Crystals that contain iron: mean nearest-neighbour distance and density

For 11 crystals that contain iron, mean nearest-neighbour distance and density were computed at the PET-OMat-S level using UPET 0.3.1 and are summarized in the table. Mean atomic masses are derived from the formulae and do not result from the calculations.

| crystal | structure | mean atomic mass (u) | mean nearest-neighbour distance (Å) | density (g/cm³) |
|---|---|---|---|---|
| KNaFeF4 | I4mm | 27.70 | 2.16 | 2.95 |
| MnFe2CoB4 | Pm | 33.60 | 1.97 | 6.95 |
| FeP | I4/mmm | 43.41 | 2.30 | 5.91 |
| FeCoP | Pnma | 48.58 | 2.19 | 7.37 |
| Fe3CoSe2S2 | Pm | 56.07 | 2.22 | 6.91 |
| FeNi | Pmm2 | 57.27 | 2.49 | 8.46 |
| Y3Sc3FeP2 | Amm2 | 57.71 | 2.76 | 4.54 |
| FeCo7 | P4/mmm | 58.55 | 2.48 | 8.86 |
| FeCo6Pt | Fm-3m | 75.57 | 2.55 | 10.72 |
| Mn2Zn4FePt | Pmmm | 77.79 | 2.66 | 9.34 |
| FeCo2Pt | Pmm2 | 92.20 | 2.54 | 12.31 |

The highest density is found for FeCo2Pt, the lowest density for KNaFeF4. The data show a general trend of mean atomic mass rising with density. For MnFe2CoB4 and Y3Sc3FeP2 the trend does not hold: MnFe2CoB4 has the higher density (6.95 g/cm³, 4.54 g/cm³ for Y3Sc3FeP2), and its mean atomic mass of 33.60 u is lower than the 57.71 u of Y3Sc3FeP2. Although its atoms are heavier, Y3Sc3FeP2 is less dense than MnFe2CoB4 because each atom takes up more room (21.09 Å³ against 8.02 Å³). Density being the mean atomic mass over the volume per atom, the volume difference outweighs the mass difference. For the subset of 3 crystals that contain platinum, the mean density is 10.79 g/cm³. For the remaining crystals it is 6.49 g/cm³.